Surface energy, work function and density of states near the Fermi level computed for films that contain nickel

For 9 films that contain nickel, the table gives the surface energy, work function and density of states near the Fermi level as calculated in CP2K at the PBE level.

| crystal | crystal structure | film | surface energy (J/m²) | work function (eV) | DOS within 0.2 eV of the Fermi level (states/eV per atom) |
|---|---|---|---|---|---|
| NiPdSi2(100) | Pmn2_1 | 3.4 Å | 1.41 | 4.790 | 0.458 |
| NiSiGe(110) | half-Heusler | 3.9 Å | 0.98 | 4.311 | 0.461 |
| Ni2SiGe(010) | P2_1/m | 6.9 Å | 1.61 | 4.727 | 0.465 |
| NiRu2Si6(100) | Immm | 5.8 Å | 1.29 | 4.829 | 0.472 |
| NiRuGe2(100) | P2_1 | 14.1 Å | 1.40 | 4.501 | 0.481 |
| ScNi2Si2(100) | I4/mmm | 3.8 Å | 1.79 | 4.561 | 0.707 |
| YNi(010) | Pnma | 8.2 Å | 1.29 | 3.343 | 0.766 |
| Ni3Ag2Sn2(001) | C2/m | 5.1 Å | 1.03 | 4.351 | 0.931 |
| NiW2(110) | I4/mmm | 9.0 Å | 2.77 | 4.931 | 1.756 |

The surface energy and the work function tend to rise together: a higher surface energy usually comes with a larger work function. ScNi2Si2(100) and NiRu2Si6(100) go against this tendency. ScNi2Si2(100) has the higher surface energy (1.79 J/m² against 1.29 J/m²), yet its work function is smaller: 4.561 eV against 4.829 eV. The work function is largest for NiW2(110), at 4.931 eV, and smallest for YNi(010), at 3.343 eV.